Below are the density of states near the Fermi level and maximum atomic spin moment of 8 point defects in crystals that contain scandium. All values come from PBEsol calculations run in GPAW.

```json
[
  {"crystal": "ScInCu2", "crystal structure": "Heusler", "defect": "Mn-doped, cell of 32 atoms", "DOS within 0.4 eV of the Fermi level (states/eV per atom)": 0.44, "max. spin moment of an atom (μB)": 3.09},
  {"crystal": "ScVSi2S2", "crystal structure": "P4mm", "defect": "In-doped, cell of 24 atoms", "DOS within 0.4 eV of the Fermi level (states/eV per atom)": 0.47, "max. spin moment of an atom (μB)": 0.40},
  {"crystal": "ScCrC2", "crystal structure": "P6_3/mmc", "defect": "O-doped, cell of 32 atoms", "DOS within 0.4 eV of the Fermi level (states/eV per atom)": 0.50, "max. spin moment of an atom (μB)": 0.99},
  {"crystal": "ScCd3", "crystal structure": "P6_3/mmc", "defect": "Mn-doped, cell of 24 atoms", "DOS within 0.4 eV of the Fermi level (states/eV per atom)": 0.56, "max. spin moment of an atom (μB)": 3.59},
  {"crystal": "ScMnSi", "crystal structure": "P-62m", "defect": "16.7% As", "DOS within 0.4 eV of the Fermi level (states/eV per atom)": 0.61, "max. spin moment of an atom (μB)": 2.08},
  {"crystal": "ScHfFe4", "crystal structure": "F-43m", "defect": "Sc vacancy, cell of 23 atoms", "DOS within 0.4 eV of the Fermi level (states/eV per atom)": 0.92, "max. spin moment of an atom (μB)": 1.69},
  {"crystal": "ScFe2", "crystal structure": "P6_3/mmc", "defect": "4.17% Cu", "DOS within 0.4 eV of the Fermi level (states/eV per atom)": 0.97, "max. spin moment of an atom (μB)": 1.51},
  {"crystal": "ScZrNi3Ru3", "crystal structure": "P-4m2", "defect": "16.7% Fe", "DOS within 0.4 eV of the Fermi level (states/eV per atom)": 1.07, "max. spin moment of an atom (μB)": 1.85}
]
```

For this set of crystals, knowing the maximum atomic spin moment tells us little about the density of states near the Fermi level.